Computed maximum shift of a host atom and outward shift of the neighbours for point defects in crystals that contain hafnium

Table 1 lists the maximum shift of a host atom and outward shift of the neighbours of 11 point defects in crystals that contain hafnium. I calculated all values with PET-MAD-S 1.6 in UPET.

```json
[
  {"crystal": "HfWO5", "crystal structure": "Pm", "defect": "O vacancy (site 5 of 5), cell of 27 atoms", "max. shift of a host atom (Å)": 0.655, "mean outward shift of neighbours (Å)": 0.426},
  {"crystal": "ZrHfSbAs", "crystal structure": "P6_3mc", "defect": "Sb vacancy, cell of 31 atoms", "max. shift of a host atom (Å)": 0.143, "mean outward shift of neighbours (Å)": 0.114},
  {"crystal": "Hf2Ta3C5", "crystal structure": "C2/m", "defect": "C vacancy (site 1 of 3), cell of 29 atoms", "max. shift of a host atom (Å)": 0.127, "mean outward shift of neighbours (Å)": 0.085},
  {"crystal": "Zr2Hf2C3", "crystal structure": "R3m", "defect": "Hf vacancy (site 1 of 2), cell of 27 atoms", "max. shift of a host atom (Å)": 0.115, "mean outward shift of neighbours (Å)": 0.099},
  {"crystal": "ZrHfTi2N4", "crystal structure": "I-4m2", "defect": "Ti vacancy (site 1 of 2), cell of 31 atoms", "max. shift of a host atom (Å)": 0.105, "mean outward shift of neighbours (Å)": 0.095},
  {"crystal": "HfTi", "crystal structure": "Cm", "defect": "Ti vacancy (site 3 of 3), cell of 35 atoms", "max. shift of a host atom (Å)": 0.091, "mean outward shift of neighbours (Å)": 0.004},
  {"crystal": "HfC", "crystal structure": "rock salt", "defect": "Hf vacancy, cell of 31 atoms", "max. shift of a host atom (Å)": 0.080, "mean outward shift of neighbours (Å)": 0.080},
  {"crystal": "HfWN2", "crystal structure": "P-6m2", "defect": "Hf vacancy, cell of 35 atoms", "max. shift of a host atom (Å)": 0.076, "mean outward shift of neighbours (Å)": 0.052},
  {"crystal": "Hf3InN4", "crystal structure": "Pm-3m", "defect": "Hf-on-In antisite, cell of 32 atoms", "max. shift of a host atom (Å)": 0.034, "mean outward shift of neighbours (Å)": -0.015},
  {"crystal": "HfTiCN", "crystal structure": "R3m", "defect": "C-on-N antisite, cell of 28 atoms", "max. shift of a host atom (Å)": 0.028, "mean outward shift of neighbours (Å)": -0.020},
  {"crystal": "Zr4Hf3Sn", "crystal structure": "Pmm2", "defect": "Zr-on-Hf antisite (site 3 of 3), cell of 32 atoms", "max. shift of a host atom (Å)": 0.009, "mean outward shift of neighbours (Å)": 0.004}
]
```

Crystals with a larger maximum shift of a host atom tend to have a larger outward shift of the neighbours as well, although the trend is not strict. I find a departure from this tendency in the Ti vacancy in HfTi and the Hf vacancy in HfWN2. The maximum shift of a host atom is 0.091 Å for the Ti vacancy in HfTi and 0.076 Å for the Hf vacancy in HfWN2, so it is larger for the Ti vacancy in HfTi, yet the outward shift of the neighbours of the Ti vacancy in HfTi, 0.004 Å, is smaller than the 0.052 Å of the Hf vacancy in HfWN2. In this set, the outward shift of the neighbours is largest for the O vacancy in HfWO5 and smallest for the C-on-N antisite in HfTiCN, at 0.426 Å and -0.020 Å respectively.